This screening covered 12 crystals of three elements. Their elastic constant C12, Debye temperature, elastic constant C44 and maximum zone-centre phonon frequency without LO shift were computed with PET-OMAD-S in UPET and are collected in the table.

```
crystal                C12 (GPa)  elastic Debye temperature (K)  C44 (GPa)  max. phonon at Γ, no LO shift (cm⁻¹)
TiTaAg2 (P-6m2)           154.14                          248.7       34.5                                 209.8
WGeC2 (P3m1)              141.77                          389.6       44.8                                 674.8
AlBP2 (P-4m2)              44.91                          635.6       76.1                                 654.2
GaIn2P3 (P3m1)             45.01                          312.9       29.6                                 350.1
Ca4CCl4 (I4/mmm)           14.72                          383.5       35.6                                 421.2
MgHgS2 (R3m)               48.38                          203.4       13.8                                 327.0
TiCoSb (half-Heusler)      93.59                          399.2       63.7                                 248.5
Mo6SbTe8 (R-3)             38.26                          182.3       27.3                                 269.9
ZrCoBi (half-Heusler)      60.37                          312.7       52.1                                 219.9
CsAg4Se3 (P4/mmm)          27.61                          139.4       13.6                                 155.4
LaRu4As12 (Im-3)           67.22                          396.4       73.9                                 259.6
ZnHgS2 (P4/mmm)            63.26                          264.8       32.3                                 300.0
```

Sorting the table by Debye temperature shows the elastic constant C44 mostly increasing along with it. Compare GaIn2P3 and TiTaAg2. The Debye temperature of GaIn2P3 (312.9 K) is higher than that of TiTaAg2 (248.7 K), but the elastic constant C44 of GaIn2P3 (29.6 GPa) is lower than that of TiTaAg2 (34.5 GPa). The highest Debye temperature in the table, 635.6 K, is found for AlBP2. At the other end, CsAg4Se3 has the lowest Debye temperature, 139.4 K.